**Change in volume per atom and distance to the site's neighbours of point defects in crystals that contain silver**

For 20 point defects in crystals that contain silver, the change in volume per atom and distance to the site's neighbours were calculated with PET-MAD-S 1.6 in UPET and collected in the table below.

\begin{tabular}{lrrrr}
\hline
crystal & crystal structure & defect & change in volume (\%) & mean distance to neighbours (Å) \\
\hline
LaAg2 & Imma & Mg-doped, cell of 24 atoms & 0.38 & 3.1793 \\
Ag3Sb & Pmm2 & 16.7\% Cd & 2.74 & 3.0508 \\
LuAg & CsCl type & Ga-doped, cell of 32 atoms & -0.18 & 3.0327 \\
InAg3 & Cu3Au type & Ge-doped, cell of 32 atoms & -0.58 & 2.9359 \\
AgAu & WC type & 12.5\% Cd & 0.63 & 2.9352 \\
MgAg & R-3m & 25\% Zn & -5.35 & 2.9319 \\
In4CuAg & I422 & Li-doped, cell of 24 atoms & 1.29 & 2.9288 \\
In3Ag2Au3Pd4 & Imm2 & 11.1\% Hg & 0.12 & 2.9248 \\
AgAu7 & Fm-3m & Pd-doped, cell of 32 atoms & -0.52 & 2.9045 \\
TiAg & P4/nmm & Ta-doped, cell of 32 atoms & 0.15 & 2.8897 \\
GaAg2 & P-62m & Cd-doped, cell of 27 atoms & 1.02 & 2.8869 \\
Ag & P6\_3/mmc & 25\% Pt & -4.41 & 2.8661 \\
Ag2Pt3 & C2/m & 25\% Cd & 1.13 & 2.8573 \\
AlAg & WC type & 12.5\% Pd & -1.69 & 2.8127 \\
LiAg2Sn & Heusler & Hf-doped, cell of 32 atoms & 0.43 & 2.8089 \\
Al3Ag & Cmmm & Cu-doped, cell of 32 atoms & -1.14 & 2.7775 \\
BaAgAs & P6\_3/mmc & Mg-doped, cell of 24 atoms & 0.87 & 2.6326 \\
AgCl & R-3m & 12.5\% S, −3\% biaxial strain in the (111) plane & -1.07 & 2.5805 \\
CuAgBr2 & P-4m2 & Te-doped, cell of 32 atoms & 0.79 & 2.5760 \\
AlAgO2 & R-3m & Pb-doped, cell of 28 atoms & 2.60 & 2.3241 \\
\hline
\end{tabular}

In these data, the change in volume per atom did not follow the distance to the site's neighbours in any recognisable way. Ag3Sb with 16.7% Cd showed the largest change in volume per atom in the table (2.74 %), while the smallest change in volume per atom, -5.35 %, was found for MgAg with 25% Zn. The distance to the site's neighbours was almost equal for Ge-doped InAg3 (2.9359 Å) and MgAg with 25% Zn (2.9319 Å), whereas the change in volume per atom was distinctly different (-0.58 % and -5.35 %).